Below are 9 crystals that contain lanthanum. The band gaps in the table come from PBEsol calculations run in Quantum ESPRESSO 7.5. Before these calculations, the structures had been relaxed with r2SCAN. Unlike the other columns, the mean atomic mass comes from the formula, not from the calculations.

```
crystal,structure,mean atomic mass (u),band gap (eV)
LaYO3,Pnma,55.2,4.462
LaTa2AlO8,C2,54.6,3.389
LaYSc2O6,P-3m1,41.4,3.220
La3NbO7,Cmcm,56.5,2.948
LaTa2AlS8,C2,65.4,0.728
LaPt,Cmcm,167.0,0.000
LaPd,Cmcm,122.7,0.000
La5Pb3,P6_3/mcm,164.5,0.000
LaAuGe,P6_3mc,136.2,0.000
```

The band gap and the mean atomic mass tend to move in opposite directions in this table. LaYO3 and LaYSc2O6 go against this: the band gap of LaYO3 is larger (4.462 eV against 3.220 eV), yet its mean atomic mass is higher (55.2 u against 41.4 u). Of these crystals, 4 contain oxygen. Their mean band gap is 3.505 eV, while the others have a mean of 0.146 eV.

Measured band gaps are usually larger than those calculated with PBEsol.